This log entry collects the maximum atomic spin moments of 9 crystals that contain oxygen, calculated at the PBE level in CP2K. Relaxation of the structures was done separately, with PBEsol, ahead of these runs. The mean atomic mass follows from the formula alone and is not an output of the runs.

\begin{tabular}{lrr}
\hline
crystal & max. spin moment of an atom (μB) & mean atomic mass (u) \\
\hline
Li2MnSiO4 (I-42m) & 4.746 & 20.1 \\
Li2Cr3TeO8 (R-3m) & 2.938 & 30.4 \\
Ti2NbMoO8 (C2/m) & 0.000 & 34.4 \\
GaFe2O4 (spinel) & 3.980 & 35.1 \\
SrCaRu2O6 (P4/nbm) & 0.000 & 42.6 \\
SrCaRu2O6 (I-42m) & 0.000 & 42.6 \\
BaFe2O4 (P6\_322) & 3.625 & 44.7 \\
LaScFeBiO6 (R3) & 4.127 & 54.5 \\
VPbO3 (P4mm) & 1.083 & 61.2 \\
\hline
\end{tabular}

Across these crystals, maximum atomic spin moment and mean atomic mass do not follow each other in any evident way. Among the 3 crystals that contain iron, the mean maximum atomic spin moment comes to 3.911 μB, while the others have a mean of 1.461 μB.